Calculated c-axis Drude plasma energy and density of states at the Fermi level for crystals of space group P4/mmm that contain nitrogen

The table lists c-axis Drude plasma energy and density of states at the Fermi level for 6 crystals of space group P4/mmm that contain nitrogen, calculated with PBEsol in the unnamed plane-wave code.

```
crystal  c-axis Drude plasma energy (eV)  DOS at the Fermi level (states/eV per atom)
HfTiN2                             7.965                                        0.394
ZrTiN2                             7.858                                        0.404
Zr2CN                              6.369                                        0.246
ScTiN2                             6.188                                        0.282
Ti2CN                              6.140                                        0.306
TiInN2                             3.811                                        0.430
```

Among these crystals, HfTiN2 has the highest c-axis Drude plasma energy, 7.965 eV, and TiInN2 has the lowest, 3.811 eV. The c-axis Drude plasma energy and the density of states at the Fermi level vary largely independently of one another across the table.